## Values of longitudinal speed of sound, density, elastic constant C12 and lattice parameter a in crystals with the cubic perovskite structure

Here we report calculated longitudinal speed of sound, density, elastic constant C12 and lattice parameter a for 10 crystals with the cubic perovskite structure. All values come from PBEsol calculations run in VASP.

| crystal | longitudinal speed of sound (km/s) | density (g/cm³) | C12 (GPa) | a (Å) |
|---|---|---|---|---|
| BaVO3 | 7.30 | 6.62 | 124.3 | 3.90 |
| LaScO3 | 7.14 | 5.89 | 79.1 | 4.03 |
| GeSnO3 | 6.64 | 6.17 | 95.6 | 4.01 |
| SrRuO3 | 6.63 | 6.57 | 117.9 | 3.91 |
| LaCuO3 | 6.51 | 7.46 | 119.0 | 3.82 |
| HfSnO3 | 5.98 | 8.35 | 92.8 | 4.09 |
| NaZnF3 | 5.74 | 3.78 | 50.1 | 4.00 |
| RbCaF3 | 5.14 | 3.46 | 21.9 | 4.44 |
| KTaSe3 | 4.49 | 5.90 | 33.8 | 5.05 |
| TlGeI3 | 2.61 | 5.82 | 7.3 | 5.73 |

The density and the elastic constant C12 largely go together in this set: a higher density usually comes with a higher elastic constant C12. One exception is given by HfSnO3 and BaVO3: the density is higher for HfSnO3 (8.35 g/cm³) than for BaVO3 (6.62 g/cm³), while the elastic constant C12 is lower for HfSnO3 (92.8 GPa) than for BaVO3 (124.3 GPa).